# Table of work function, mean nearest-neighbour distance and surface energy for films with (001) faces that contain silver

The table holds work function, mean nearest-neighbour distance and surface energy for 8 films with (001) faces that contain silver. The values come from r2SCAN calculations run in the unnamed plane-wave code.

| crystal | crystal structure | film | work function (eV) | mean nearest-neighbour distance (Å) | surface energy (J/m²) |
|---|---|---|---|---|---|
| AlAg8(001) | I4/mmm | 4.1 Å | 4.3 | 2.7744 | 1.04 |
| Al5Ag(001) | P2/m | 6.9 Å | 4.1 | 2.8329 | 0.89 |
| ZrAg(001) | P4/nmm | 13.1 Å | 4.0 | 2.8911 | 2.48 |
| Zr2Ag(001) | I4/mmm | 6.0 Å | 3.7 | 2.9674 | 2.46 |
| Ag(001) | fcc | 10.3 Å | 4.1 | 2.8785 | 0.99 |
| CuAgSn(001) | I4/mmm | 19.2 Å | 4.4 | 2.7096 | 0.52 |
| Cu2AgSn(001) | Cmcm | 4.4 Å | 4.4 | 2.6320 | 0.90 |
| Al3Ag(001) | P2/c | 12.1 Å | 4.1 | 2.8014 | 0.79 |

On the whole, as mean nearest-neighbour distance rises, work function falls, with some departures.